### Calculated Fermi velocity, volume per atom, lattice parameter c and density of states near the Fermi level of crystals of space group P4/mmm

In this exercise we examine 6 crystals of space group P4/mmm. The table reports their Fermi velocity, volume per atom, lattice parameter c and density of states near the Fermi level, each calculated with rSCAN as implemented in GPAW.

| crystal | mean Fermi velocity (×10⁵ m/s) | volume per atom (Å³) | c (Å) | DOS within 0.2 eV of the Fermi level (states/eV per atom) |
|---|---|---|---|---|
| Ti2ZnPd | 2.8 | 15.42 | 5.9046 | 1.00 |
| PbBi | 11.7 | 31.77 | 5.1556 | 0.49 |
| TiIn | 4.0 | 18.82 | 4.2533 | 0.71 |
| TiAl | 4.0 | 16.03 | 4.0570 | 0.81 |
| TiGa | 4.6 | 15.41 | 3.9364 | 0.63 |
| NbRh | 6.3 | 15.65 | 3.8546 | 0.80 |

The density of states near the Fermi level and the Fermi velocity tend to move in opposite directions: where the density of states near the Fermi level is higher, the Fermi velocity is mostly lower. One exception is NbRh. Its density of states near the Fermi level of 0.80 states/eV per atom exceeds the 0.71 states/eV per atom of TiIn, while its Fermi velocity, at 6.3 ×10⁵ m/s, is higher than that of TiIn, at 4.0 ×10⁵ m/s. Along TiAl 4.0 ×10⁵ m/s, TiGa 4.6 ×10⁵ m/s, TiIn 4.0 ×10⁵ m/s, where one element is replaced by the next one down its group, the Fermi velocity follows no steady direction.